### Calculated defect formation energy and maximum shift of a host atom of point defects in crystals that contain gallium

Calculations with SevenNet-l3i5+D3(BJ) in SevenNet gave the defect formation energy and maximum shift of a host atom shown here. The table contains 12 point defects in crystals that contain gallium.

| crystal | crystal structure | defect | defect formation energy (eV) | max. shift of a host atom (Å) |
|---|---|---|---|---|
| GaIn3Te2Se2 | P3m1 | In-on-Te antisite (next to 3 In), cell of 32 atoms | 1.269 | 0.20 |
| GaInSbAs | R3m | Sb-on-As antisite, cell of 28 atoms | 0.424 | 0.17 |
| GaInSeS | P-6m2 | Ga interstitial, cell of 33 atoms | 0.243 | 0.18 |
| Ga2AsP | R3m | P interstitial, cell of 33 atoms | 2.600 | 0.77 |
| GaAlP2 | P-4m2 | Al-on-Ga antisite, cell of 32 atoms | −0.383 | 0.01 |
| GaN | wurtzite | O interstitial, cell of 37 atoms | 1.695 | 0.61 |
| Al7GaAs4P4 | Pmm2 | P vacancy (next to 3 Al and 1 Ga), cell of 31 atoms | 3.596 | 0.47 |
| ScGa3O6 | Cm | O vacancy (next to 2 Ga and 1 Sc), cell of 29 atoms | 5.185 | 0.50 |
| Ga4CdO7 | C2/c | O interstitial, cell of 25 atoms | 1.494 | 0.74 |
| AlGaInN3 | P3m1 | Al-on-Ga antisite (site 1 of 2), cell of 36 atoms | −1.739 | 0.06 |
| MgGaInO4 | R3m | Mg interstitial, cell of 29 atoms | 1.940 | 0.95 |
| GaAlAs2 | R3m | As vacancy (next to 1 Al and 3 Ga), cell of 27 atoms | 2.957 | 0.36 |

The defect formation energy and the maximum shift of a host atom tend to rise together. Where the defect formation energy is higher, the maximum shift of a host atom is mostly larger too. Against the trend, the maximum shift of a host atom of the O vacancy in ScGa3O6 is smaller than that of the Mg interstitial in MgGaInO4, at 0.50 Å against 0.95 Å. This holds although the defect formation energy of the O vacancy in ScGa3O6 is higher, at 5.185 eV against 1.940 eV.

Among the crystals, 5 contain indium. Their mean defect formation energy is 0.427 eV, against 2.449 eV for the rest. The largest value of the defect formation energy is 5.185 eV, for the O vacancy in ScGa3O6. The smallest is −1.739 eV, for the Al-on-Ga antisite in AlGaInN3. All defects are neutral. Their energies refer to atoms exchanged with the pure elements.